SevenNet 0.13.0 calculations with SevenNet-l3i5 gave the density and volume per atom of the 11 crystals that contain potassium tabulated below. The mean atomic mass is not calculated but follows from the formula.

| crystal | structure | mean atomic mass (u) | density (g/cm³) | volume per atom (Å³) |
|---|---|---|---|---|
| KCr2FeO8 | C2/m | 27.2 | 2.78 | 16.3 |
| KNbO3 | R3m | 36.0 | 4.37 | 13.7 |
| KAuF4 | I4/mcm | 52.0 | 4.69 | 18.4 |
| KYS2 | R-3m | 48.0 | 3.03 | 26.3 |
| KAg3Se2 | C2/m | 86.8 | 5.75 | 25.0 |
| KTaO3 | C2/m | 53.6 | 5.45 | 16.3 |
| KMnS2 | C2/c | 39.5 | 2.74 | 23.9 |
| KCl | rock salt | 37.3 | 1.90 | 32.6 |
| K3S2O | P3 | 32.9 | 2.02 | 27.0 |
| KNaMgF4 | I4mm | 23.2 | 2.68 | 14.4 |
| K8LiAlP4 | C2/m | 33.6 | 1.51 | 37.1 |

The density is highest for KAg3Se2 and lowest for K8LiAlP4, at 5.75 g/cm³ and 1.51 g/cm³. The density mostly follows the mean atomic mass, being higher in crystals whose mean atomic mass is higher. Against this, KCl has a higher mean atomic mass than KCr2FeO8 (37.3 u against 27.2 u) but a lower density (1.90 g/cm³ against 2.78 g/cm³). Density is mean atomic mass over volume per atom. For KCl the volume per atom is 32.6 Å³, for KCr2FeO8 only 16.3 Å³, so KCl is less dense despite its heavier atoms. K8LiAlP4 is also an exception: its mean atomic mass is higher than that of KNaMgF4 (33.6 u against 23.2 u), yet its density, 1.51 g/cm³, is lower than the 2.68 g/cm³ of KNaMgF4. Compared with KNaMgF4, K8LiAlP4 has heavier atoms yet a lower density. The cause is its larger volume per atom, 37.1 Å³ against 14.4 Å³.